# Sheets that contain sulfur and their calculated mean nearest-neighbour distance and band gap

The following table reports calculated mean nearest-neighbour distance and band gap for 18 sheets that contain sulfur. The calculations were made with LDA, and CP2K 2026.2 was used throughout.

| crystal | form | mean nearest-neighbour distance (Å) | band gap (eV) |
|---|---|---|---|
| ZrTiSeSO4 | single layer | 1.9765 | 0.683 |
| HgGeS2 | single layer | 2.4518 | 0.000 |
| HgSiS3 | single layer | 2.4131 | 0.000 |
| GePbSe2S2 | single layer | 2.5029 | 0.000 |
| AlBiS3 | single layer | 2.4044 | 1.255 |
| MgSiS3 | single layer | 2.3526 | 0.000 |
| Al5GaSe4S2 | single layer | 2.3559 | 2.019 |
| SiSnTe2S2 | 2 layers | 2.4901 | 0.000 |
| GeSb2S4 | turned 180°, S over Sb | 2.6261 | 0.000 |
| Sn2Pb2SeS5 | single layer | 2.6088 | 0.000 |
| Ge4SeS3 | single layer | 2.4120 | 0.935 |
| Ga6Te3Se2S | single layer | 2.4590 | 1.097 |
| FeS | single layer | 2.1308 | 0.000 |
| Pb4SeS3 | single layer | 2.7234 | 0.749 |
| Si3SnSe4S4 | single layer | 2.3911 | 0.189 |
| YBiSe2S | single layer | 2.7526 | 1.510 |
| MnBi2Te2S2 | single layer | 2.7736 | 0.554 |
| Sb2SeS2 | single layer | 2.5496 | 0.904 |

No clear relation between the mean nearest-neighbour distance and the band gap can be discerned in this table. Although the mean nearest-neighbour distance of SiSnTe2S2 (2.4901 Å) is close to that of Ga6Te3Se2S (2.4590 Å), their band gaps differ markedly: 0.000 eV against 1.097 eV. A mean band gap of 1.106 eV is found for the 3 crystals that contain bismuth, and one of 0.438 eV for all other crystals in the table.